### Calculated maximum zone-centre phonon frequency without LO shift, mean nearest-neighbour distance and density of states near the Fermi level for crystals of space group P3m1

This table reports calculated maximum zone-centre phonon frequency without LO shift, mean nearest-neighbour distance and density of states near the Fermi level for 12 crystals of space group P3m1. The calculations used LDA in SIESTA.

```
crystal     max. phonon at Γ, no LO shift (cm⁻¹)  mean nearest-neighbour distance (Å)  DOS within 0.2 eV of the Fermi level (states/eV per atom)
HfSnSO                                    435.97                                2.458                                                      0.663
CdCu3S4                                   355.36                                2.241                                                      0.627
NbVC                                      667.98                                2.070                                                      0.613
ReMoSe2S2                                 442.33                                2.427                                                      0.461
GaGe2SbTe5                                178.45                                2.903                                                      0.266
CdAu3Sn                                   177.19                                2.754                                                      0.261
Si3C                                      724.30                                2.013                                                      0.239
GaSbAs2                                   275.93                                2.525                                                      0.167
GaInSbP                                   313.05                                2.542                                                      0.164
In2PN                                     493.34                                2.260                                                      0.122
GaInAsN                                   553.47                                2.123                                                      0.104
GaInSbAs                                  227.03                                2.599                                                      0.100
```

Crystals with a higher maximum zone-centre phonon frequency without LO shift tend to have a smaller mean nearest-neighbour distance. ReMoSe2S2 and CdCu3S4 depart from this tendency. ReMoSe2S2 has the higher maximum zone-centre phonon frequency without LO shift (442.33 cm⁻¹ against 355.36 cm⁻¹), yet its mean nearest-neighbour distance (2.427 Å) is larger than that of CdCu3S4 (2.241 Å). For the 4 crystals that contain antimony, the maximum zone-centre phonon frequency without LO shift averages 248.62 cm⁻¹. The other crystals average 481.24 cm⁻¹. The maximum zone-centre phonon frequency without LO shift ranges from 177.19 cm⁻¹ for CdAu3Sn to 724.30 cm⁻¹ for Si3C.